For 7 sulfur-doped crystals, the gap between filled and empty levels and distance to the site's neighbours were calculated with LDA, using SIESTA 5.4.2. The table collects the results.

```
crystal,crystal structure,defect,gap between filled and empty levels (eV),mean distance to neighbours (Å)
SrF2,fluorite,"S-doped, cell of 24 atoms",0.000,2.662
Sn2TeSe,R-3m,"S-doped, cell of 28 atoms",0.035,2.915
Sn3Te2Se,P-3m1,"S-doped, cell of 24 atoms",0.184,2.928
Ga4As3P,P-43m,"S-doped, cell of 32 atoms",0.000,2.466
GeSb2Se4,R3m,"S-doped, cell of 28 atoms",0.209,2.913
MgWO4,P2/c,"S-doped, cell of 24 atoms",2.073,2.151
Al3InAs4,P-43m,"S-doped, cell of 32 atoms",0.000,2.495
```

Knowing the distance to the site's neighbours of a crystal here says little about its gap between filled and empty levels.